Maximum zone-centre phonon frequency without LO shift and mean nearest-neighbour distance calculated for crystals of space group R3m

A table of 11 crystals of space group R3m is given below, with the maximum zone-centre phonon frequency without LO shift and mean nearest-neighbour distance of each. These quantities were computed with MACE-MPA-0, and MACE was used for the calculations.

<table>
<tr><th>crystal</th><th>max. phonon at Γ, no LO shift (cm⁻¹)</th><th>mean nearest-neighbour distance (Å)</th></tr>
<tr><td>AlB4PN4</td><td>1095.56</td><td>1.61</td></tr>
<tr><td>CdGeN2</td><td>737.36</td><td>1.95</td></tr>
<tr><td>GaAlP2</td><td>417.22</td><td>2.38</td></tr>
<tr><td>SiGe</td><td>402.62</td><td>2.40</td></tr>
<tr><td>Li4In2CoAu</td><td>370.13</td><td>2.70</td></tr>
<tr><td>MgZn2Cd2S5</td><td>355.40</td><td>2.43</td></tr>
<tr><td>Si4Ge7Sn3</td><td>311.89</td><td>2.47</td></tr>
<tr><td>Mn4Te2SeS</td><td>251.45</td><td>2.60</td></tr>
<tr><td>Co3PtRh</td><td>236.62</td><td>2.53</td></tr>
<tr><td>NbGe2Sb</td><td>201.10</td><td>2.64</td></tr>
<tr><td>CdSnTeS</td><td>155.12</td><td>2.89</td></tr>
</table>

As a rule, crystals with a higher maximum zone-centre phonon frequency without LO shift are seen to have a smaller mean nearest-neighbour distance, although there are exceptions. An exception to this tendency is formed by Li4In2CoAu and Co3PtRh. The maximum zone-centre phonon frequency without LO shift of Li4In2CoAu is higher (370.13 cm⁻¹ against 236.62 cm⁻¹), yet its mean nearest-neighbour distance (2.70 Å) is larger than that of Co3PtRh (2.53 Å).